Point defects in crystals that contain aluminium, calculated distance to the site's neighbours and change in volume per atom

Listed here are 12 point defects in crystals that contain aluminium with their distance to the site's neighbours and change in volume per atom. I obtained every value from CHGNet 0.3.0 calculations run in the chgnet package.

| crystal | crystal structure | defect | mean distance to neighbours (Å) | change in volume (%) |
|---|---|---|---|---|
| ScAl2 | cubic Laves | 25% Hf | 3.14 | -1.16 |
| ScAlSb2 | R3m | Mg-doped, cell of 28 atoms | 2.84 | -0.30 |
| AlAs | wurtzite | Si-doped, cell of 48 atoms | 2.47 | -0.09 |
| Al2Ru | Fddd | 6.25% Mn | 2.66 | -0.07 |
| AlCo | CsCl type | 6.25% Zn | 2.49 | -0.01 |
| MgAl2Cu | Cmcm | 12.5% Li | 2.67 | 0.97 |
| Al2Ga2InAs5 | R3m | Sn-doped, cell of 40 atoms | 2.66 | 1.02 |
| Al2O3 | R-3c | Cr-doped, cell of 40 atoms | 2.00 | 1.06 |
| GaAl3N4 | P-43m | 12.5% C | 1.94 | 2.77 |
| ScAl2InO6 | R3 | Zn-doped, cell of 40 atoms | 2.13 | 2.96 |
| AlGaO3 | C2/m | 16.7% Pb | 2.13 | 3.93 |
| AlFe2B2 | Cmmm | 25% N | 1.55 | 4.89 |

The distance to the site's neighbours ranges from 1.55 Å for AlFe2B2 with 25% N to 3.14 Å for ScAl2 with 25% Hf. On the whole, the change in volume per atom falls as the distance to the site's neighbours rises, though not for every pair. MgAl2Cu with 12.5% Li and Si-doped AlAs go against this: MgAl2Cu with 12.5% Li has the larger distance to the site's neighbours of the two (2.67 Å against 2.47 Å), yet its change in volume per atom is larger (0.97 % against -0.09 %). Mean distance to the site's neighbours: 2.70 Å for the 3 crystals that contain scandium, 2.29 Å for the rest.